The following table holds results for 9 crystals that contain magnesium, namely their electronic permittivity, volume per atom and density. These were computed with r2SCAN in the unnamed code.

| crystal | structure | electronic relative permittivity | volume per atom (Å³) | density (g/cm³) |
|---|---|---|---|---|
| KMgP | P4/nmm | 5.342 | 24.924 | 2.096 |
| MgC2 | P4_2/mnm | 3.907 | 12.742 | 2.099 |
| MgS2 | R-3m | 5.382 | 20.518 | 2.385 |
| MgCN2 | R-3m | 3.208 | 10.861 | 2.459 |
| Mg3ZnF8 | Immm | 2.057 | 11.023 | 3.644 |
| Mg6Se5S | P-62m | 5.665 | 20.070 | 3.949 |
| Mg4SiGeSn2N8 | P1 | 4.893 | 12.506 | 4.543 |
| MgSnPbBr6 | P312 | 4.623 | 32.066 | 4.774 |
| MgZnCdO3 | Cm | 4.043 | 13.176 | 5.253 |

Looking at the electronic permittivity column, Mg6Se5S comes out on top with 5.665 and Mg3ZnF8 at the bottom with 2.057. In this table, a larger volume per atom mostly goes along with a higher electronic permittivity. Mg6Se5S and MgSnPbBr6 are one counterexample. The volume per atom of MgSnPbBr6 (32.066 Å³) is larger than that of Mg6Se5S (20.070 Å³), but the electronic permittivity of MgSnPbBr6 (4.623) is lower than that of Mg6Se5S (5.665).